# Table of formation energy, minimum direct gap and volume per atom for crystals of three elements

Below are the formation energy, minimum direct gap and volume per atom of 12 crystals of three elements. All values come from PBE calculations run in VASP 6.6.1.

| crystal | structure | formation energy (eV/atom) | minimum direct gap (eV) | volume per atom (Å³) |
|---|---|---|---|---|
| Ag2ICl | R-3m | -0.347 | 0.64 | 25.6 |
| AgSbTe2 | R3m | -0.001 | 0.65 | 36.9 |
| AlIn7P8 | P-42m | -0.279 | 0.73 | 25.6 |
| Ga3InN4 | Pm | -0.285 | 0.82 | 12.8 |
| V4Ag2O11 | C2/m | -1.938 | 0.88 | 12.5 |
| MgCr2O4 | I4_1/amd | -2.251 | 1.51 | 10.5 |
| LuInO3 | I4/mcm | -2.181 | 1.55 | 13.3 |
| Ta3VO10 | Amm2 | -2.644 | 1.94 | 16.8 |
| Y2ZnO4 | R3m | -2.849 | 2.30 | 14.8 |
| Sc2AlN3 | R3 | -1.548 | 2.34 | 12.6 |
| BaCaH4 | Pmn2_1 | -0.473 | 3.17 | 15.4 |
| KSrCl3 | P4/mbm | -2.270 | 4.73 | 34.1 |

As a rule of thumb for this table, the higher the formation energy, the smaller the minimum direct gap, although the trend is not strict. The trend does not hold for BaCaH4 and MgCr2O4. The formation energy is -0.473 eV/atom for BaCaH4 and -2.251 eV/atom for MgCr2O4, while the minimum direct gap is 3.17 eV for BaCaH4, which is larger than the 1.51 eV of MgCr2O4. We see this again when comparing AlIn7P8 with Ag2ICl. The formation energy is -0.279 eV/atom for AlIn7P8 and -0.347 eV/atom for Ag2ICl, and the minimum direct gap is 0.73 eV and 0.64 eV respectively, so AlIn7P8 combines the higher formation energy with the larger minimum direct gap of the two.